The density and volume per atom of crystals of space group Cm

For 8 crystals of space group Cm, the table gives the density and volume per atom as PET-OMat-S calculations in UPET yield them. The mean atomic mass does not come from the calculations but follows directly from the formula.

\begin{tabular}{lrrr}
\hline
crystal & mean atomic mass (u) & density (g/cm³) & volume per atom (Å³) \\
\hline
Pt8Si5Ge3 & 119.93 & 12.53 & 15.89 \\
TaNbBi2 & 172.95 & 12.30 & 23.35 \\
AlW3Mo2N6 & 71.20 & 11.82 & 10.01 \\
Pb4TeSe2S & 143.30 & 7.80 & 30.51 \\
Mo3Si5Ge & 55.66 & 6.67 & 13.85 \\
Zn3CdTe2SeS & 84.35 & 5.17 & 27.12 \\
ScAlGaInO6 & 35.25 & 4.98 & 11.76 \\
AlGa3In2As6 & 76.28 & 4.94 & 25.65 \\
\hline
\end{tabular}

The volume per atom and the mean atomic mass mostly rise together in this table. One exception involves Zn3CdTe2SeS and TaNbBi2. Although Zn3CdTe2SeS has the larger volume per atom, with 27.12 Å³ against 23.35 Å³, its mean atomic mass of 84.35 u is lower than that of TaNbBi2, 172.95 u.